## Calculated effective electron mass and minimum direct gap of crystals that contain oxygen

Calculations with revPBE+D3(BJ) in GPAW supply the effective electron mass and minimum direct gap of 11 crystals that contain oxygen, and these values make up the table below. All structures entered the calculations in the form obtained from an earlier relaxation with PBE. The mean atomic mass is given for reference. It is determined by the formula rather than by the calculations.

```
crystal            electron mass (mₑ)  mean atomic mass (u)  minimum direct gap (eV)
Li6AgBiO6 (R-3m)                0.333                    32                      0.7
Mg2ZnCdO4 (Pm)                  0.259                    36                      1.3
NaLi6BiO6 (R-3m)                0.483                    26                      1.5
CsLi6BiO6 (R-3m)                0.450                    34                      1.6
RbLi6BiO6 (R-3m)                0.489                    31                      1.6
KLi6BiO6 (R-3m)                 0.518                    28                      1.6
Si2GeSnO8 (Pm)                  0.309                    31                      2.1
CaLi2MgP2O8 (P-3)               0.507                    19                      5.8
SrLi2MgP2O8 (P-3)               0.490                    23                      5.9
BaLi2MgP2O8 (P-3)               0.490                    26                      6.0
BeO (wurtzite)                  0.531                    13                      7.4
```

A general tendency may be observed here: the higher the mean atomic mass, the smaller, as a rule, the effective electron mass. One exception is KLi6BiO6. Its mean atomic mass of 28 u exceeds the 23 u of SrLi2MgP2O8, while its effective electron mass, at 0.518 mₑ, is larger than that of SrLi2MgP2O8, at 0.490 mₑ. The effective electron mass is largest for BeO, which reaches 0.531 mₑ, and smallest for Mg2ZnCdO4, which has 0.259 mₑ. Grouping the table, we obtain a mean effective electron mass of 0.470 mₑ for the 8 crystals that contain lithium and of 0.366 mₑ for all others.